# Summary of density, mean nearest-neighbour distance and formation energy in crystals of space group Cm

The table lists density, mean nearest-neighbour distance and formation energy for 9 crystals of space group Cm, calculated with PBEsol in VASP 6.6.1. The column of mean atomic mass needs no calculation, since the formula fixes it. Calculations of this kind do not show whether all of these crystals can be made, and some exist only on paper.

\begin{tabular}{lrrrr}
\hline
crystal & density (g/cm³) & mean nearest-neighbour distance (Å) & formation energy (eV/atom) & mean atomic mass (u) \\
\hline
Al2Ga2SbN3 & 4.438 & 1.9865 & -0.4260 & 44.65 \\
LaY2Al3O9 & 4.996 & 1.9027 & -3.1948 & 36.11 \\
Ga3AlN4 & 5.445 & 1.9195 & -0.8458 & 36.52 \\
Cd5HgTeSe5 & 6.069 & 2.6510 & -0.4612 & 107.09 \\
Ga2InAsN2 & 6.231 & 2.0682 & -0.1911 & 59.53 \\
CdHg3S4 & 6.897 & 2.5388 & -0.2828 & 105.30 \\
ZnHg3Te2Se2 & 7.490 & 2.6147 & -0.2361 & 135.04 \\
Zr3Hf4TiO4 & 10.231 & 2.2355 & -1.8449 & 91.62 \\
ZrHf5AlGaN2 & 11.304 & 2.3407 & -1.1100 & 110.84 \\
\hline
\end{tabular}

- Values of density run from 4.438 g/cm³ (Al2Ga2SbN3) up to 11.304 g/cm³ (ZrHf5AlGaN2).
- Broadly, a crystal with a higher mean atomic mass also has a higher density.
- One case against the tendency is Cd5HgTeSe5 versus Zr3Hf4TiO4: mean atomic mass 107.09 u against 91.62 u, but density 6.069 g/cm³ against 10.231 g/cm³, so the density of Cd5HgTeSe5 is lower.
- A larger volume per atom, 29.3 Å³ against 14.9 Å³, makes Cd5HgTeSe5 less dense than Zr3Hf4TiO4, even though its atoms are heavier.